## Surface energy and mean nearest-neighbour distance: results for films with (10-10) faces

Here are the calculated surface energy and mean nearest-neighbour distance of 8 films with (10-10) faces. Method: LDA, run in VASP.

| crystal | crystal structure | film | surface energy (J/m²) | mean nearest-neighbour distance (Å) |
|---|---|---|---|---|
| MgTe(10-10) | NiAs type | 7.3 Å | 0.5 | 2.88 |
| PdSb(10-10) | NiAs type | 14.1 Å | 0.9 | 2.68 |
| CrSb(10-10) | NiAs type | 6.7 Å | 1.4 | 2.63 |
| CuPtSn2(10-10) | P-3m1 | 7.0 Å | 1.1 | 2.60 |
| Ba2TiNbS6(10-10) | P-3m1 | 17.3 Å | 0.4 | 2.55 |
| CoSn(10-10) | P6/mmm | 10.5 Å | 1.8 | 2.52 |
| YSc2N3(10-10) | P-3m1 | 11.2 Å | 3.3 | 2.12 |
| Sc2VN3(10-10) | P-3m1 | 10.5 Å | 2.9 | 2.03 |

The surface energy and the mean nearest-neighbour distance mostly run against each other: a higher surface energy usually means a smaller mean nearest-neighbour distance. Compare PdSb(10-10) and Ba2TiNbS6(10-10). PdSb(10-10) has a higher surface energy (0.9 J/m², against 0.4 J/m² for Ba2TiNbS6(10-10)), but a larger mean nearest-neighbour distance (2.68 Å, against 2.55 Å). The surface energy is highest for YSc2N3(10-10), with 3.3 J/m², and lowest for Ba2TiNbS6(10-10), with 0.4 J/m².